We compute the minimum direct gaps of 13 crystals of space group Pm with HSE06, using VASP 6.6.1, and collect the results in the table below. A preceding relaxation with PBE+D3(BJ) provides the crystal structures used here. Unlike the other columns, the mean atomic mass is not a calculated result. It follows from the formula alone.

| crystal | mean atomic mass (u) | minimum direct gap (eV) |
|---|---|---|
| Bi4Te3Se3 | 145.6 | 1.098 |
| Sb4Te4SeS | 110.8 | 0.308 |
| GaInTe2 | 109.9 | 0.786 |
| HfPtSe3S | 107.1 | 1.154 |
| Sb8Te3Se9 | 103.4 | 0.916 |
| MoTeSe | 100.8 | 1.581 |
| W2Mo2Se7S | 95.4 | 1.589 |
| GaIn3Se4 | 91.3 | 1.119 |
| Sn4Se7S | 88.3 | 1.205 |
| Sn4SeS7 | 64.9 | 2.108 |
| ZnSnO2 | 54.0 | 1.293 |
| ZrTiSeS5 | 47.3 | 1.534 |
| CrWO6 | 41.5 | 3.815 |

The mean atomic mass and the minimum direct gap run in opposite directions: where the mean atomic mass is higher, the minimum direct gap is usually smaller. The trend does not hold for MoTeSe and Sn4Se7S. Although the mean atomic mass of MoTeSe is higher (100.8 u against 88.3 u), its minimum direct gap is larger (1.581 eV against 1.205 eV). W2Mo2Se7S and ZnSnO2 form another exception. W2Mo2Se7S has the higher mean atomic mass (95.4 u versus 54.0 u), yet its minimum direct gap is larger (1.589 eV versus 1.293 eV).